Computed values: density of states near the Fermi level, work function, surface energy and mean nearest-neighbour distance of films with (010) faces

Below are the density of states near the Fermi level, work function, surface energy and mean nearest-neighbour distance of 19 films with (010) faces. We calculated them with LDA, using VASP.

\begin{tabular}{lrrrrrr}
\hline
crystal & crystal structure & film & DOS within 0.2 eV of the Fermi level (states/eV per atom) & work function (eV) & surface energy (J/m²) & mean nearest-neighbour distance (Å) \\
\hline
Co3NiSi2(010) & P2\_1/m & 5.5 Å & 1.24 & 5.22 & 2.806 & 2.2759 \\
WP2(010) & Cmc2\_1 & 22.2 Å & 0.29 & 5.12 & 1.825 & 2.2638 \\
FeCoNi(010) & Imm2 & 3.5 Å & 1.62 & 5.11 & 3.051 & 2.3569 \\
CdNiPt2(010) & C2/m & 4.1 Å & 1.83 & 5.08 & 2.150 & 2.5565 \\
MnNiP(010) & Pnma & 3.4 Å & 0.95 & 4.99 & 2.369 & 2.2174 \\
PdPTe(010) & Cm & 5.4 Å & 0.61 & 4.94 & 0.869 & 2.4039 \\
NiGe(010) & Pnma & 6.8 Å & 0.45 & 4.88 & 1.850 & 2.2968 \\
NbW(010) & Cmmm & 4.5 Å & 1.19 & 4.80 & 3.028 & 2.6492 \\
TiSi2(010) & Fddd & 4.1 Å & 0.75 & 4.66 & 2.277 & 2.4455 \\
NiPdSiGe(010) & Pmc2\_1 & 17.7 Å & 0.37 & 4.63 & 1.919 & 2.3319 \\
TiMoSi2(010) & P2\_1/m & 5.9 Å & 0.79 & 4.62 & 2.273 & 2.4226 \\
TiTaSi4(010) & P2\_1/m & 3.6 Å & 0.59 & 4.60 & 1.925 & 2.4360 \\
TiTaAl4(010) & Amm2 & 7.7 Å & 0.50 & 4.55 & 2.016 & 2.7102 \\
Ta2VCN2(010) & Amm2 & 4.5 Å & 0.82 & 4.39 & 3.843 & 1.9036 \\
TiCoNi2Si2(010) & Pmc2\_1 & 6.8 Å & 0.83 & 4.30 & 2.608 & 2.2908 \\
TiSiGe(010) & Fdd2 & 8.6 Å & 0.90 & 4.09 & 2.074 & 2.5353 \\
TiSi(010) & Cmmm & 6.1 Å & 0.73 & 3.88 & 1.427 & 2.6011 \\
TaNb2CN2(010) & Immm & 4.4 Å & 0.48 & 3.61 & 1.642 & 2.1410 \\
LiMg2Sn(010) & Cm & 4.9 Å & 0.47 & 3.56 & 0.695 & 2.9404 \\
\hline
\end{tabular}

Of all the crystals here, CdNiPt2(010) has the highest density of states near the Fermi level: 1.83 states/eV per atom. At the other end sits WP2(010), with 0.29 states/eV per atom. Compare the surface energy with the density of states near the Fermi level. In most cases the crystal whose surface energy is higher also has the higher density of states near the Fermi level.

Ta2VCN2(010) is an exception. Its surface energy is higher than that of CdNiPt2(010) (3.843 J/m² against 2.150 J/m²). Yet its density of states near the Fermi level is lower: 0.82 states/eV per atom against 1.83 states/eV per atom. 3 crystals in the table contain cobalt. Their mean density of states near the Fermi level is 1.23 states/eV per atom. The rest average 0.73 states/eV per atom.